### The effective electron mass, maximum zone-centre phonon frequency without LO shift and band gap of crystals that contain magnesium from calculation

Collected below are the effective electron mass, maximum zone-centre phonon frequency without LO shift and band gap of 13 crystals that contain magnesium, obtained from PBEsol calculations carried out with VASP.

```
crystal,electron mass (mₑ),"max. phonon at Γ, no LO shift (cm⁻¹)",band gap (eV)
Mg6WTeO12 (R-3),0.69,832.4,3.34
MgZn5Te6 (Pmm2),0.10,268.9,1.34
Mg3HgTe3S (Pmm2),0.15,339.9,1.07
MgZn5S6 (Pmm2),0.18,371.9,2.21
Mg2Zn3Se2S3 (R3m),0.17,361.0,1.83
MgGa2Se4 (I-42m),0.13,287.3,1.13
Mg2ZrTiO6 (Fm-3m),0.27,923.5,1.13
Mg2Zn2Te3S (Cm),0.16,341.7,1.06
Mg2AsCl (P3m1),0.19,332.4,1.17
Mg3HgSe2S2 (Pmm2),0.18,355.8,1.35
Na2MgSnSe3S (Cm),0.24,323.1,0.95
Mg3Zn2O5 (Immm),0.29,581.4,2.60
Mg2ZrHfO6 (Fm-3m),0.24,928.6,0.78
```

Where the maximum zone-centre phonon frequency without LO shift is higher, the effective electron mass is usually larger too. The tendency is not without exceptions. Thus Mg2Zn3Se2S3 has a higher maximum zone-centre phonon frequency without LO shift than Na2MgSnSe3S (361.0 cm⁻¹ against 323.1 cm⁻¹), yet its effective electron mass is smaller: 0.17 mₑ compared with 0.24 mₑ. No crystal in the table exceeds Mg6WTeO12 in effective electron mass (0.69 mₑ), and none falls below MgZn5Te6 (0.10 mₑ). Taken together, the 4 crystals that contain oxygen reach a mean effective electron mass of 0.37 mₑ. For the remaining crystals the mean is 0.17 mₑ.